## Band gaps across crystals that contain oxygen

The numbers below are calculated, not measured. They give band gaps for 9 crystals that contain oxygen, from RPBE runs in Quantum ESPRESSO. Before these runs, the structures were relaxed with a different method, LDA. The mean atomic mass follows from the formula alone. The calculations don't give it.

| crystal | band gap (eV) | mean atomic mass (u) |
|---|---|---|
| HfTiO4 (I-4m2) | 2.407 | 48.4 |
| Ba2TiSnO6 (Amm2) | 2.515 | 53.7 |
| MgTiO3 (R-3) | 3.752 | 24.0 |
| LaY2ScSi4O14 (C2) | 4.876 | 31.7 |
| MgGeO3 (R-3) | 4.478 | 29.0 |
| YScSi2O7 (C2) | 4.997 | 27.5 |
| LuScTiGeO6 (R3) | 1.882 | 43.6 |
| Lu2TiGeO6 (R3) | 1.883 | 56.6 |
| Ba2TiPbO6 (Amm2) | 0.870 | 62.6 |

Mean atomic mass and band gap tend to go opposite ways. Where the mean atomic mass is higher, the band gap is usually smaller. The trend breaks for Ba2TiSnO6 and LuScTiGeO6. Their mean atomic masses are 53.7 u and 43.6 u, their band gaps 2.515 eV and 1.882 eV. So Ba2TiSnO6 has the higher mean atomic mass but a larger band gap. The mean band gap is 2.218 eV for the 6 crystals that contain titanium. For all others it is 4.784 eV. The band gaps here are from RPBE, which usually puts them below measured values.